Using r2SCAN as implemented in the unnamed plane-wave code, we computed the outward shift of the neighbours and defect formation energy of 6 point defects in crystals that contain selenium. The table below summarizes these values.

| crystal | crystal structure | defect | mean outward shift of neighbours (Å) | defect formation energy (eV) |
|---|---|---|---|---|
| CdSn3Se4 | R-3m | Se-on-Sn antisite (site 2 of 2), cell of 32 atoms | 0.0 | 1.6 |
| Lu4Se3S | Pm-3m | S-on-Se antisite, cell of 32 atoms | -0.2 | -0.8 |
| Ge3SnTe3Se | Pm | Ge vacancy (site 2 of 3), cell of 31 atoms | 0.1 | 0.1 |
| ZnBeTeSe | Pmm2 | Be-on-Te antisite, cell of 32 atoms | -0.2 | 4.4 |
| Pb2TeSe | C2/m | Se vacancy (site 2 of 2), cell of 35 atoms | 0.0 | 2.7 |
| SnPb4TeSe4 | Cm | Pb-on-Se antisite (site 2 of 4), cell of 30 atoms | 0.1 | 3.1 |

The defect formation energy ranges from -0.8 eV for the S-on-Se antisite in Lu4Se3S up to 4.4 eV for the Be-on-Te antisite in ZnBeTeSe. The outward shift of the neighbours does not follow the defect formation energy in any evident way across this set. The defect energies are for neutral defects, where atoms are exchanged with the pure elements.